**Crystals of space group P4/mmm: calculated net spin moment per atom, minimum optical phonon frequency and degree of spin polarisation near the Fermi level**

The table below lists the net spin moment per atom, minimum optical phonon frequency and degree of spin polarisation near the Fermi level of 6 crystals of space group P4/mmm, calculated with PBE in VASP 6.6.1.

```
crystal  net moment per atom (μB)  min. optical phonon at Γ (cm⁻¹)  degree of spin polarisation (%)
CoNiW2                        0.3                            99.66                              0.2
Zn2CoAu                       0.1                           101.63                             20.0
NiPt2Ru                       0.1                           108.49                             24.8
CrAlNi6                       0.2                           137.14                             60.4
Co2IrRu                       0.5                           142.88                              6.9
AlCo2Cu                       0.3                           194.03                             72.9
```

The highest minimum optical phonon frequency in the table belongs to AlCo2Cu, at 194.03 cm⁻¹, and the lowest to CoNiW2, at 99.66 cm⁻¹. As a rule, though not in every case, the minimum optical phonon frequency is higher where the degree of spin polarisation near the Fermi level is higher.

For NiPt2Ru and Co2IrRu the pattern is reversed: NiPt2Ru has the higher degree of spin polarisation near the Fermi level (24.8 % vs 6.9 %) but the lower minimum optical phonon frequency (108.49 cm⁻¹ vs 142.88 cm⁻¹). The mean minimum optical phonon frequency is 115.10 cm⁻¹ among the 3 crystals that contain nickel and 146.18 cm⁻¹ among the rest.